In the table, 8 crystals that contain gallium appear with their volume per atom, band gap and formation energy. Each value was calculated with PBEsol in VASP.

\begin{tabular}{lrrrr}
\hline
crystal & structure & volume per atom (Å³) & band gap (eV) & formation energy (eV/atom) \\
\hline
Ga5As2P3 & Imm2 & 21.07 & 1.14 & -0.3628 \\
YSc2Ga2N5 & R-3m & 11.07 & 0.88 & -1.2166 \\
Sc3Al2GaN6 & Pmm2 & 10.02 & 0.84 & -1.4500 \\
Li3GaPbTe4 & P-43m & 30.44 & 0.57 & -0.4718 \\
Ga3In2As5 & R3m & 24.90 & 0.00 & -0.2382 \\
Ga3SbP4 & I-42m & 22.20 & 0.00 & -0.0764 \\
GaIr2Pb & P-6m2 & 18.50 & 0.00 & 0.1058 \\
MnGaFe2 & Heusler & 11.03 & 0.00 & -0.1373 \\
\hline
\end{tabular}

On the whole, the formation energy was lower where the band gap was larger. For Ga5As2P3 compared with Sc3Al2GaN6, the tendency was reversed. The band gap was 1.14 eV against 0.84 eV, while the formation energy was -0.3628 eV/atom against -1.4500 eV/atom, so Ga5As2P3 had the larger band gap and still the higher formation energy.

It should be kept in mind that calculations like these do not show whether all of these crystals can be made. Some exist only on paper.